Using UPET 0.3.1 with PET-OMat-S, the defect formation energy and maximum shift of a host atom were calculated for 9 point defects in crystals that contain tin, and the table below presents them side by side.

| crystal | crystal structure | defect | defect formation energy (eV) | max. shift of a host atom (Å) |
|---|---|---|---|---|
| ZnSnN2 | R3m | Sn vacancy, cell of 27 atoms | 5.4 | 0.34 |
| SnC | zinc blende | C-on-Sn antisite, cell of 32 atoms | 5.1 | 0.50 |
| Ge5SnN8 | Pm | Sn-on-Ge antisite (site 2 of 5), cell of 28 atoms | 1.4 | 0.24 |
| Cd2SnSe3 | P-3m1 | Cd vacancy, cell of 23 atoms | 1.0 | 0.24 |
| CoCuSn2 | P-3m1 | Sn-on-Cu antisite, cell of 36 atoms | 0.7 | 0.18 |
| Mg2SiSnAs4 | C2 | Si-on-Sn antisite, −3% biaxial strain in the (110) plane, cell of 32 atoms | −0.1 | 0.26 |
| Ge3Sn | P-4m2 | Ge-on-Sn antisite, cell of 32 atoms | −0.1 | 0.13 |
| SiGeSn2 | R3m | Ge-on-Sn antisite (next to 1 Ge and 3 Sn), cell of 28 atoms | −0.2 | 0.14 |
| Zr3Sn | Fm-3m | Sn-on-Zr antisite (next to 8 Zr), cell of 32 atoms | −0.9 | 0.13 |

- On the whole, the defect formation energy and the maximum shift of a host atom rise together: where the defect formation energy is higher, the maximum shift of a host atom is mostly larger too, with some exceptions.
- Compare the Sn-on-Ge antisite in Ge5SnN8 with the Si-on-Sn antisite in Mg2SiSnAs4: the Sn-on-Ge antisite in Ge5SnN8 has the higher defect formation energy, 1.4 eV against −0.1 eV, while its maximum shift of a host atom of 0.24 Å is smaller than the 0.26 Å of the Si-on-Sn antisite in Mg2SiSnAs4.
- The Sn vacancy in ZnSnN2 stands out with a defect formation energy of 5.4 eV, the highest in the table, while the defect formation energy of the Sn-on-Zr antisite in Zr3Sn, at −0.9 eV, is the lowest.

The defect energies refer to neutral defects, with atoms exchanged with the pure elements.